Computed Fermi velocity and transverse speed of sound for crystals of two elements

This brief records the Fermi velocity and transverse speed of sound calculated for 10 crystals of two elements. All values came from r2SCAN calculations run in VASP 6.6.1.

```
crystal	structure	mean Fermi velocity (×10⁵ m/s)	transverse speed of sound (km/s)
Ti3Hg	Cu3Au type	2.251	2.6
InPd3	Cu3Au type	3.696	2.0
ZrPt3	Cu3Au type	3.890	2.6
Cu3Pt	Cu3Au type	5.979	2.2
PdSi	CsCl type	9.599	1.8
MgCd	Pmma	10.029	2.1
Mg2Pd	antifluorite	10.548	2.2
PtSe	rock salt	11.542	1.8
InAg3	P-6m2	11.890	1.5
MgAl	P4/mmm	12.073	4.1
```

In this set, the Fermi velocity did not follow the transverse speed of sound in any clear way. The highest transverse speed of sound in the table belonged to MgAl (4.1 km/s), the lowest to InAg3 (1.5 km/s). The mean transverse speed of sound was 2.8 km/s for the 3 crystals that contain magnesium and 2.1 km/s for all other entries.